The 7 crystals of space group P1 in the table below are compared by their lattice parameter b and density of states near the Fermi level, which were computed with VASP at the PBEsol level. Calculations like these do not establish whether all of the crystals can be made in practice, and some of them exist only on paper.

| crystal | b (Å) | DOS within 0.2 eV of the Fermi level (states/eV per atom) |
|---|---|---|
| Al4Co2CuPt | 4.6789 | 0.69 |
| Si3Sn5 | 6.4914 | 0.29 |
| Si3Sn3C4 | 4.5975 | 0.25 |
| Si6PbC | 6.4033 | 0.20 |
| B4AsPN2 | 5.0828 | 0.14 |
| Zn2Pb2SbAsP2 | 5.9299 | 0.07 |
| Hg2GeSnSb3P | 6.2803 | 0.06 |

The lattice parameter b does not follow the density of states near the Fermi level in any obvious pattern across this set of crystals. At 0.69 states/eV per atom, the density of states near the Fermi level of Al4Co2CuPt is the highest in the table, whereas Hg2GeSnSb3P has the lowest density of states near the Fermi level, with 0.06 states/eV per atom. The 3 crystals that contain phosphorus have a mean density of states near the Fermi level of 0.09 states/eV per atom, compared with 0.36 states/eV per atom for the rest.